Below you'll find Young's modulus, volume per atom and elastic constant C33 for 15 crystals that contain sulfur. These are calculated values. I used UPET 0.3.1 with PET-OMat-S+D3(BJ). The mean atomic mass column comes straight from the formula, not from the calculations.

| crystal | structure | Young's modulus (GPa) | volume per atom (Å³) | C33 (GPa) | mean atomic mass (u) |
|---|---|---|---|---|---|
| Mg2TeS | P3m1 | 34.66 | 27.2 | 65.0 | 52 |
| Cd4Te2SeS | R3m | 36.49 | 30.6 | 73.7 | 102 |
| In8TeSe6S | R3m | 37.23 | 29.7 | 34.5 | 97 |
| MgCd4TeS4 | I-4m2 | 39.33 | 26.3 | 59.4 | 73 |
| Mg5TeSe2S2 | R3m | 41.06 | 25.6 | 77.1 | 47 |
| Al3GaIn4Se6S2 | P3m1 | 45.70 | 25.8 | 43.4 | 72 |
| BiSbSeS2 | R3m | 46.99 | 25.6 | 33.0 | 95 |
| LiGeBS4 | I-4 | 59.31 | 18.5 | 64.0 | 31 |
| Zn3CdSe2S2 | P3m1 | 65.89 | 22.4 | 122.9 | 66 |
| Zr2SeS3 | P3m1 | 66.96 | 22.5 | 50.6 | 60 |
| SiS2 | CdI2 type | 74.46 | 18.0 | 42.0 | 31 |
| Sc2Zn2S5 | P-3m1 | 77.66 | 18.5 | 84.1 | 42 |
| Zn2SeS | P-4m2 | 80.21 | 21.0 | 93.6 | 60 |
| Mo4Te3Se4S | P3m1 | 82.43 | 21.0 | 69.1 | 93 |
| Be3HgSeS3 | P3m1 | 108.08 | 17.1 | 194.3 | 50 |

There is a rough inverse trend. A larger volume per atom mostly comes with a lower Young's modulus. Mo4Te3Se4S and SiS2 go against this. Mo4Te3Se4S has the larger volume per atom of the two (21.0 Å³ against 18.0 Å³), but its Young's modulus is higher: 82.43 GPa against 74.46 GPa. Likewise for Zr2SeS3 and LiGeBS4. For Zr2SeS3 the volume per atom is 22.5 Å³, for LiGeBS4 it is 18.5 Å³. So Zr2SeS3 has the larger volume per atom. But the Young's modulus of Zr2SeS3 (66.96 GPa) is higher than that of LiGeBS4 (59.31 GPa).